Below are PBE+U values of maximum atomic spin moment and volume per atom for 7 crystals that contain potassium, obtained with VASP. Mean atomic masses are taken from the formulas rather than computed.

| crystal | structure | max. spin moment of an atom (μB) | volume per atom (Å³) | mean atomic mass (u) |
|---|---|---|---|---|
| CsKMnF4 | P4/mmm | 4.7 | 19.18 | 43 |
| KNaMnF4 | P4/mmm | 4.7 | 16.25 | 28 |
| K2MnNiF8 | P2_1/c | 3.1 | 14.94 | 29 |
| K2Co3PdO6 | C2/m | 2.6 | 16.59 | 38 |
| KTlCoO2 | C2/c | 2.6 | 25.81 | 67 |
| RbKVO3 | Cmcm | 1.1 | 18.16 | 37 |
| K2Ti3VO9 | C2/m | 1.0 | 13.76 | 28 |

Where the mean atomic mass is higher, the volume per atom is usually larger too. Counter to this, the volume per atom of K2MnNiF8 (14.94 Å³) is smaller than that of KNaMnF4 (16.25 Å³), although K2MnNiF8 has the higher mean atomic mass (29 u against 28 u). Extremes of volume per atom: KTlCoO2 at 25.81 Å³ and K2Ti3VO9 at 13.76 Å³.